## Sheets that contain tungsten: energy above the bulk and band gap

The energy above the bulk and band gap below were calculated for 8 sheets that contain tungsten with PBE+D3(BJ), using VASP 6.6.1.

| crystal | form | energy above the bulk (J/m²) | band gap (eV) |
|---|---|---|---|
| NbWSe2S2 | single layer | 0.62 | 0.00 |
| TiWSe2S2 | 2 layers | 0.59 | 0.00 |
| ReWS4 | 2 layers | 0.61 | 0.00 |
| TaNbWS6 | single layer | 0.57 | 0.15 |
| WMoO4 | 5 layers | 0.48 | 0.83 |
| WS3 | 3 layers | 0.43 | 1.06 |
| W2Mo2Se3S5 | 2 layers | 0.57 | 1.15 |
| W3SeS5 | single layer | 0.56 | 1.89 |

A larger band gap tends to go with a lower energy above the bulk. Against this tendency, the band gap of W2Mo2Se3S5 exceeds that of WMoO4 (1.15 eV against 0.83 eV), while its energy above the bulk is higher: 0.57 J/m² against 0.48 J/m².